The table lists the formation energy, mean nearest-neighbour distance and Fermi velocity of 9 crystals that contain niobium, calculated with vdW-DF-C09 in SIESTA 5.4.2.

```
crystal  structure  formation energy (eV/atom)  mean nearest-neighbour distance (Å)  mean Fermi velocity (×10⁵ m/s)
TiNbGe2       Cmmm                       −0.40                                2.606                            4.09
NbAgP2        R-3m                       −0.20                                2.605                            3.59
NbTeS          R3m                       −0.86                                2.586                            1.95
TaNbP2       P-6m2                       −1.03                                2.531                            3.50
TaNbP2        P3m1                       −0.12                                2.410                            2.18
TaNbN2       P-6m2                       −1.64                                2.219                            4.55
TiNbN2       P-6m2                       −1.82                                2.170                            2.43
NbVC          P3m1                       −0.51                                2.086                            2.44
TaNbN2        P3m1                       −1.16                                1.977                            3.22
```

The data give no clear sign that the mean nearest-neighbour distance depends on the Fermi velocity. TaNbN2 (P-6m2) shows the highest Fermi velocity, 4.55 ×10⁵ m/s. At the other end, NbTeS has the lowest Fermi velocity, 1.95 ×10⁵ m/s.